# Calculated mean nearest-neighbour distance, density and band gap of crystals that contain arsenic

This table holds calculated mean nearest-neighbour distance, density and band gap for 11 crystals that contain arsenic. The method was MS2, and the program was GPAW 26.7.0. Mean atomic mass comes from the formula, not from the calculations.

| crystal | mean nearest-neighbour distance (Å) | mean atomic mass (u) | density (g/cm³) | band gap (eV) |
|---|---|---|---|---|
| Al2AsP (P-4m2) | 2.402 | 39.96 | 3.06 | 1.6 |
| Al2GaAs2P (Imm2) | 2.420 | 50.75 | 3.81 | 1.8 |
| Al5GaAs6 (P31m) | 2.458 | 54.51 | 3.94 | 1.7 |
| GaAlAs2 (Cm) | 2.457 | 61.64 | 4.46 | 1.5 |
| AlIn3As3P (P3m1) | 2.528 | 78.40 | 4.98 | 0.7 |
| Ga3In3As5N (Pm) | 2.344 | 78.52 | 5.64 | 0.0 |
| Ga3SbAs2 (P3m1) | 2.489 | 80.13 | 5.36 | 0.0 |
| AlGa2Sb2As (Cm) | 2.545 | 80.81 | 5.01 | 0.5 |
| Ga2SbAs (P3m1) | 2.514 | 84.03 | 5.42 | 0.0 |
| In2SbAs (P3m1) | 2.686 | 106.58 | 5.66 | 0.0 |
| BaAuAs (P-6m2) | 2.903 | 136.41 | 8.30 | 0.0 |

Top of the range in mean nearest-neighbour distance: BaAuAs, 2.903 Å. Bottom: Ga3In3As5N, 2.344 Å. In most cases, where the mean nearest-neighbour distance is larger, the mean atomic mass is higher. The trend fails for Al5GaAs6 against Ga3In3As5N. Mean nearest-neighbour distance: 2.458 Å and 2.344 Å. Mean atomic mass: 54.51 u and 78.52 u. The mean atomic mass of Al5GaAs6 is lower despite the larger mean nearest-neighbour distance. Likewise, AlIn3As3P does not follow the tendency when set against Ga3SbAs2. Its mean nearest-neighbour distance is 2.528 Å, while Ga3SbAs2 has 2.489 Å. So AlIn3As3P has the larger mean nearest-neighbour distance. Its mean atomic mass of 78.40 u is still lower than the 80.13 u of Ga3SbAs2.